### Minimum direct gaps across a set of crystals of space group P-3m1

We have now calculated the minimum direct gaps for 10 crystals of space group P-3m1, using vdW-DF-cx in SIESTA 5.4.2, and the results are collected in the table. The crystal structures were relaxed beforehand with rev-vdW-DF2. The mean atomic mass is not a calculated result. It follows directly from the formula.

\begin{tabular}{lrr}
\hline
crystal & minimum direct gap (eV) & mean atomic mass (u) \\
\hline
Ga2Ge2O5 & 0.9 & 41 \\
Sc2Ge2S5 & 0.9 & 44 \\
Ga2Cd2O5 & 0.8 & 49 \\
Sc2Ge2Se5 & 0.9 & 70 \\
Sc2Ge2Te5 & 0.8 & 97 \\
Y2Ge2Te5 & 0.9 & 107 \\
Ge2Sb2Te5 & 0.2 & 114 \\
GeSb4Te7 & 0.1 & 121 \\
GeBi2Sb2Te7 & 0.3 & 136 \\
GeBi4Te7 & 0.4 & 150 \\
\hline
\end{tabular}

Where the mean atomic mass is higher, the minimum direct gap is usually smaller. A case that breaks the pattern is Y2Ge2Te5 next to Ga2Cd2O5. Its mean atomic mass is higher, 107 u compared with 49 u, and still its minimum direct gap is larger, 0.9 eV compared with 0.8 eV.